# Band gaps for crystals of space group C2 that contain oxygen

The table gives band gaps for 10 crystals of space group C2 that contain oxygen, calculated with PBEsol in Quantum ESPRESSO. The structures used here were relaxed in advance at the PBE level. Mean atomic mass is taken from the formula rather than calculated. Calculations with PBEsol usually give band gaps below the measured ones.

```json
[
  {"crystal": "Si2CO6", "band gap (eV)": 6.01, "mean atomic mass (u)": 18.2},
  {"crystal": "SiO2", "band gap (eV)": 5.68, "mean atomic mass (u)": 20.0},
  {"crystal": "Si3GeO8", "band gap (eV)": 4.64, "mean atomic mass (u)": 23.7},
  {"crystal": "Si2GeSnO8", "band gap (eV)": 3.28, "mean atomic mass (u)": 31.3},
  {"crystal": "MgHfSi2O7", "band gap (eV)": 4.75, "mean atomic mass (u)": 33.7},
  {"crystal": "Li4IrRuO6", "band gap (eV)": 0.00, "mean atomic mass (u)": 34.8},
  {"crystal": "Li2HfMoO6", "band gap (eV)": 2.63, "mean atomic mass (u)": 38.4},
  {"crystal": "Nb5O12", "band gap (eV)": 0.00, "mean atomic mass (u)": 38.6},
  {"crystal": "Ca2WMoO8", "band gap (eV)": 3.23, "mean atomic mass (u)": 40.7},
  {"crystal": "Li2HfWO6", "band gap (eV)": 3.44, "mean atomic mass (u)": 47.2}
]
```

Crystals with a higher mean atomic mass mostly have a smaller band gap. Li2HfWO6 goes against this. Its mean atomic mass is higher than that of Li4IrRuO6 (47.2 u against 34.8 u), yet its band gap is larger (3.44 eV against 0.00 eV). Mean band gap: 4.87 eV for the 5 crystals that contain silicon, 1.86 eV for the rest. Li2HfMoO6 (38.4 u) and Nb5O12 (38.6 u) are close in mean atomic mass, yet their band gap values, 2.63 eV and 0.00 eV, differ clearly.